## Computed band gaps of crystals that contain indium

The following 7 crystals that contain indium were calculated with MGGAC. The program was VASP 6.6.1. The table shows their band gaps. A prior relaxation with HSE06 provided the crystal structures. The mean atomic mass in the table was not computed. It is fixed by the chemical formula.

| crystal | structure | mean atomic mass (u) | band gap (eV) |
|---|---|---|---|
| Sc2GaInN4 | P4mm | 41.3 | 1.01 |
| Al5GaIn2Sb4As4 | P1 | 76.3 | 0.77 |
| Al5In3Sb4As4 | Cm | 79.1 | 0.83 |
| Sc3GaInN5 | Imm2 | 38.9 | 1.80 |
| InP | zinc blende | 72.9 | 1.78 |
| InGaZnO4 | R3m | 44.8 | 1.96 |
| Al5Ga2InSb4As4 | P1 | 73.5 | 0.76 |

The band gap reaches its maximum for InGaZnO4 and its minimum for Al5Ga2InSb4As4. The two values are 1.96 eV and 0.76 eV. The mean atomic mass and the band gap tend to move in opposite directions. Where the mean atomic mass is higher, the band gap is mostly smaller. Not every pair follows this. Al5In3Sb4As4 has a mean atomic mass of 79.1 u, and Al5Ga2InSb4As4 one of 73.5 u. The band gap of Al5In3Sb4As4 is larger, however, at 0.83 eV compared with 0.76 eV.